### A look at shear modulus, formation energy, longitudinal speed of sound and Debye temperature in crystals that contain phosphorus

For 12 crystals that contain phosphorus, we calculated the shear modulus, formation energy, longitudinal speed of sound and Debye temperature. The calculations used LDA and were carried out in SIESTA.

| crystal | shear modulus (GPa) | formation energy (eV/atom) | longitudinal speed of sound (km/s) | elastic Debye temperature (K) |
|---|---|---|---|---|
| In2BiP (P-4m2) | 20 | -0.004 | 3.483 | 187.50 |
| AlIn2Sb2P (I-4m2) | 28 | -0.128 | 4.322 | 256.00 |
| In4SbP3 (P-43m) | 27 | -0.133 | 4.351 | 254.53 |
| InP (rock salt) | 41 | -0.027 | 4.818 | 317.98 |
| Ga2InAs2P (P3m1) | 39 | -0.262 | 4.875 | 318.78 |
| AlGaSbP (Pmm2) | 39 | -0.250 | 5.275 | 343.80 |
| Ru2P (antifluorite) | 62 | -0.321 | 6.208 | 361.71 |
| Al4As3P (P-43m) | 43 | -0.527 | 6.271 | 418.02 |
| Al4AsP3 (P-43m) | 46 | -0.582 | 7.243 | 489.92 |
| AlGaPN (Pmm2) | 66 | -0.695 | 7.304 | 550.46 |
| GaBP2 (P-4m2) | 87 | -0.229 | 7.862 | 629.78 |
| AlB2PN2 (Cm) | 59 | -0.758 | 8.214 | 701.20 |

The shear modulus spans a range from 20 GPa for In2BiP to 87 GPa for GaBP2. The Debye temperature and the shear modulus mostly move together. A higher Debye temperature usually comes with a higher shear modulus.

The tendency does not hold for Al4AsP3 and Ru2P. Of the two, Al4AsP3 has the higher Debye temperature, at 489.92 K compared with 361.71 K. But its shear modulus of 46 GPa is lower than the 62 GPa of Ru2P. The tendency also breaks down for AlB2PN2 and AlGaPN. With 701.20 K, AlB2PN2 has a higher Debye temperature than AlGaPN, which has 550.46 K. Even so, the shear modulus of AlB2PN2 is lower, at 59 GPa versus 66 GPa. The mean shear modulus comes to 31 GPa for the 5 crystals that contain indium. It comes to 57 GPa for all the others.